**Crystals of space group P-3m1 that contain nitrogen: minimum optical phonon frequency and volume per atom**

Using VASP at the PBEsol level, we obtained the minimum optical phonon frequency and volume per atom of 9 crystals of space group P-3m1 that contain nitrogen, as listed below.

| crystal | min. optical phonon at Γ (cm⁻¹) | volume per atom (Å³) |
|---|---|---|
| Zr2HfCN2 | 115 | 12.0 |
| SrMg2N2 | 136 | 14.3 |
| MgBe2N2 | 325 | 7.6 |
| YIn5N6 | 62 | 12.9 |
| YAlN2 | 93 | 11.3 |
| ZrTi2N3 | 171 | 10.1 |
| LaSc2N3 | 83 | 13.2 |
| TiTaN2 | 195 | 10.2 |
| Mg2PbN2 | 62 | 14.4 |

A higher minimum optical phonon frequency mostly goes together with a smaller volume per atom. Exceptions do occur. SrMg2N2 has a higher minimum optical phonon frequency than YIn5N6 (136 cm⁻¹ against 62 cm⁻¹), yet its volume per atom is larger (14.3 Å³ against 12.9 Å³).